This table summarises the work function and density of states near the Fermi level of 17 films that contain palladium. Each value comes from an r2SCAN calculation run in VASP. The crystal structures were relaxed beforehand with PBEsol.

```
crystal            crystal structure                     film  work function (eV)  DOS within 0.2 eV of the Fermi level (states/eV per atom)
SrPd2Ge2(100)                 I4/mmm                    6.5 Å                3.66                                                       0.47
PdGe(001)                       Pnma                    9.3 Å                4.63                                                       0.47
Ni3PdSi4(001)                      –  11 Å, Pd at the surface                4.57                                                       0.29
Ti2Pd3(001)                     Cmcm                    9.1 Å                4.38                                                       0.79
Pd3P(010)                       Pnma                   11.1 Å                4.40                                                       0.32
AuPd(11-20)                     R-3m                    7.1 Å                4.87                                                       0.64
Mn2CoPd(110)                  P4/mmm                    6.2 Å                4.45                                                       0.55
CoPdGe(100)                   P4/nmm                    3.6 Å                4.72                                                       0.65
PdS(11-20)                 NiAs type                    7.2 Å                5.29                                                       0.53
NiPd2IrSi2(11-20)               P3m1                    5.9 Å                4.82                                                       0.46
PdSi(001)                      P2_13                    4.8 Å                4.72                                                       0.25
HfTi3Pd2(101)                      –  12 Å, Hf at the surface                3.27                                                       0.83
InPd2Sb(100)                  Pmn2_1                    3.9 Å                4.41                                                       0.65
CoPd(001)                       C2/m                    8.7 Å                4.57                                                       0.79
PdSn4(001)                      Ccce                    6.4 Å                4.23                                                       0.44
Au5Pd3Pt2(11-20)                   –   7 Å, Pt at the surface                5.02                                                       0.82
NiPd(001)                          –   9 Å, Pd at the surface                4.70                                                       0.87
```

Sorting by work function does not bring the density of states near the Fermi level into any recognisable order. PdSi(001) and NiPd(001) have almost the same work function (4.72 eV and 4.70 eV) but clearly different values of density of states near the Fermi level (0.25 states/eV per atom and 0.87 states/eV per atom). NiPd(001) tops the table for density of states near the Fermi level with 0.87 states/eV per atom, while PdSi(001) comes last with 0.25 states/eV per atom. For the 3 entries that contain silicon, the mean density of states near the Fermi level comes to 0.33 states/eV per atom. For all other entries it is 0.63 states/eV per atom.